For 15 crystals that contain silicon, the table gives the minimum direct gap and transverse speed of sound as calculated with PBE in Quantum ESPRESSO.

```
crystal               minimum direct gap (eV)  transverse speed of sound (km/s)
K2SiF6 (Fm-3m)                           7.21                              1.88
SiCO4 (F-43m)                            5.79                              5.72
SiO2 (Pna2_1)                            5.66                              3.92
Tl2SiF6 (Fm-3m)                          5.01                              0.92
SiGeO4 (F-43m)                           4.11                              4.08
Mg4SiSnO8 (F-43m)                        3.07                              4.33
Ag2SiF6 (Fm-3m)                          2.70                              1.18
HfSi2SnO8 (I-4m2)                        2.61                              3.93
Si2As2O (Cmc2_1)                         1.43                              2.87
SiSnC2 (I-42d)                           1.33                              4.83
Zn4SiSnO8 (F-43m)                        1.30                              2.60
Si5GeC4 (I-4)                            1.06                              6.27
Si7Sn (I-42m)                            0.64                              4.29
CrSi2 (P6_422)                           0.52                              5.58
Sr2Si (antifluorite)                     0.34                              2.42
```

In this table, no clear link between the minimum direct gap and the transverse speed of sound can be seen. For the transverse speed of sound, the extremes are Si5GeC4 at 6.27 km/s and Tl2SiF6 at 0.92 km/s.

These results say nothing about whether every crystal listed can actually be made. Some are known only on paper.